Using PBE in GPAW 26.7.0, we calculate the mean nearest-neighbour distance and net spin moment per atom for each of 6 crystals of space group R-3. The table shows the values.

```
crystal  mean nearest-neighbour distance (Å)  net moment per atom (μB)
FeNiO3                                1.8983                     0.000
TiMnO3                                1.9372                     0.000
MnSnO3                                2.0810                     0.000
Cr2S3                                 2.3891                     1.200
Cr2Se3                                2.5234                     1.200
Cr2Te3                                2.7236                     1.213
```

Of all entries, Cr2Te3 shows the largest mean nearest-neighbour distance (2.7236 Å) and FeNiO3 the smallest mean nearest-neighbour distance (1.8983 Å). We see net spin moment per atom and mean nearest-neighbour distance move together in most rows: a crystal with a larger net spin moment per atom usually has a larger mean nearest-neighbour distance. Going down the group in the series Cr2S3 2.3891 Å, Cr2Se3 2.5234 Å, Cr2Te3 2.7236 Å, the mean nearest-neighbour distance increases at every step.